Crystals of space group P4/nmm that contain antimony and their calculated maximum atomic spin moment, formation energy and lattice parameter a

The following table reports calculated maximum atomic spin moment, formation energy and lattice parameter a for 14 crystals of space group P4/nmm that contain antimony. The calculations were made with PBE, and VASP was used throughout. The mean atomic mass given in the table is determined by the composition alone and does not derive from the calculations.

```json
[
  {"crystal": "BaCo2BiSb", "max. spin moment of an atom (μB)": 0.98, "formation energy (eV/atom)": -0.18, "a (Å)": 4.66, "mean atomic mass (u)": 117.19},
  {"crystal": "BaCo2Sb2", "max. spin moment of an atom (μB)": 0.88, "formation energy (eV/atom)": -0.32, "a (Å)": 4.58, "mean atomic mass (u)": 99.74},
  {"crystal": "CaNi2BiSb", "max. spin moment of an atom (μB)": 0.00, "formation energy (eV/atom)": -0.39, "a (Å)": 4.54, "mean atomic mass (u)": 97.64},
  {"crystal": "FeSbAsS", "max. spin moment of an atom (μB)": 1.99, "formation energy (eV/atom)": 0.17, "a (Å)": 4.44, "mean atomic mass (u)": 71.15},
  {"crystal": "BaMnSbF", "max. spin moment of an atom (μB)": 3.76, "formation energy (eV/atom)": -1.77, "a (Å)": 4.44, "mean atomic mass (u)": 83.26},
  {"crystal": "SmSbTe", "max. spin moment of an atom (μB)": 5.33, "formation energy (eV/atom)": -1.05, "a (Å)": 4.39, "mean atomic mass (u)": 133.24},
  {"crystal": "BaFeSbF", "max. spin moment of an atom (μB)": 2.34, "formation energy (eV/atom)": -1.63, "a (Å)": 4.37, "mean atomic mass (u)": 83.48},
  {"crystal": "CaMnSb2", "max. spin moment of an atom (μB)": 3.62, "formation energy (eV/atom)": -0.48, "a (Å)": 4.33, "mean atomic mass (u)": 84.63},
  {"crystal": "LaCrSbO", "max. spin moment of an atom (μB)": 2.64, "formation energy (eV/atom)": -1.58, "a (Å)": 4.25, "mean atomic mass (u)": 82.17},
  {"crystal": "LaMnSbO", "max. spin moment of an atom (μB)": 3.44, "formation energy (eV/atom)": -1.65, "a (Å)": 4.21, "mean atomic mass (u)": 82.90},
  {"crystal": "TiMn2Co4Sb", "max. spin moment of an atom (μB)": 3.42, "formation energy (eV/atom)": -0.20, "a (Å)": 4.18, "mean atomic mass (u)": 64.40},
  {"crystal": "MnFeSb", "max. spin moment of an atom (μB)": 3.31, "formation energy (eV/atom)": 0.05, "a (Å)": 4.01, "mean atomic mass (u)": 77.51},
  {"crystal": "CrSbPO", "max. spin moment of an atom (μB)": 2.01, "formation energy (eV/atom)": -0.47, "a (Å)": 3.91, "mean atomic mass (u)": 55.18},
  {"crystal": "CrSbN", "max. spin moment of an atom (μB)": 0.22, "formation energy (eV/atom)": 0.50, "a (Å)": 3.37, "mean atomic mass (u)": 62.59}
]
```

Crystals with a larger lattice parameter a tend, on the whole, to have a higher mean atomic mass as well. Compare FeSbAsS and CaMnSb2: the lattice parameter a is larger for FeSbAsS (4.44 Å against 4.33 Å), whereas the mean atomic mass of FeSbAsS is lower (71.15 u against 84.63 u). This does not follow the tendency. Of the crystals listed, 3 contain chromium. Their mean lattice parameter a is 3.84 Å, compared with 4.38 Å for the others. The lattice parameter a ranges from 3.37 Å for CrSbN to 4.66 Å for BaCo2BiSb.